For 9 crystals of four elements we calculated the mean nearest-neighbour distance and band gap with revPBE+D3(BJ) in CP2K 2026.2, and the results are in the table below. Keep in mind that the mean atomic mass is worked out from the formula alone.

| crystal | structure | mean nearest-neighbour distance (Å) | mean atomic mass (u) | band gap (eV) |
|---|---|---|---|---|
| GaB6Sb2As5 | R3m | 2.10 | 53.8 | 0.00 |
| SrHg2SnO5 | P3m1 | 2.31 | 76.4 | 0.00 |
| Si3Ge2PbC2 | P3m1 | 2.07 | 57.6 | 0.00 |
| GaIn2BiSb2 | Cm | 2.73 | 125.3 | 0.00 |
| Cd4Te2SeS | Pm | 2.63 | 102.0 | 0.24 |
| Cd2HgSe2S | I-4m2 | 2.60 | 102.6 | 0.24 |
| SnPbAsP | R3m | 2.59 | 108.0 | 0.52 |
| Al3Ga2As3P2 | Imm2 | 2.39 | 50.7 | 1.47 |
| Mg2GeSnO6 | R3 | 1.97 | 33.6 | 3.01 |

In terms of mean nearest-neighbour distance, Mg2GeSnO6 sits at the low end with 1.97 Å and GaIn2BiSb2 at the high end with 2.73 Å. There is a rough trend that the mean atomic mass is higher where the mean nearest-neighbour distance is larger. The trend breaks for Cd4Te2SeS and SnPbAsP. Cd4Te2SeS has a mean nearest-neighbour distance of 2.63 Å and SnPbAsP one of 2.59 Å, yet the mean atomic mass is 102.0 u for Cd4Te2SeS and 108.0 u for SnPbAsP, so lower for Cd4Te2SeS.